The 11 crystals that contain calcium in the table below are compared by their density and band gap, which were computed with the unnamed plane-wave code at the r2SCAN level.

```
crystal       structure  density (g/cm³)  band gap (eV)
BaCaWPbO6           I-4             7.63           3.12
CaLiY6            P-6m2             3.66           0.00
Cs2Ca2SbAs         P4mm             3.72           2.06
CaZrSi2            Amm2             3.88           0.00
CaLiMg3B3N6        R-3m             2.64           2.83
Ca3Pb        Cu3Au type             4.24           0.00
SrCaH4           Pmn2_1             2.74           3.47
Ca2LiAg3          P-3m1             4.97           0.00
Ca2CdHgS4          P3m1             3.82           1.21
CaCdGeSe3           P-6             4.83           0.00
CaZr2PbO6        P4/mmm             6.18           3.36
```

- Of all the crystals in the table, BaCaWPbO6 has the highest density at 7.63 g/cm³, while CaLiMg3B3N6 has the lowest density at 2.64 g/cm³.
- There is no clear link between the density and the band gap in the data collected here.
- The crystals CaLiY6 and Cs2Ca2SbAs show that a similar density does not mean a similar band gap, since their density values are 3.66 g/cm³ and 3.72 g/cm³ but their band gap values are 0.00 eV and 2.06 eV.
- The mean density of the other crystals is 3.78 g/cm³, while the 3 that contain lead reach a mean of 6.02 g/cm³.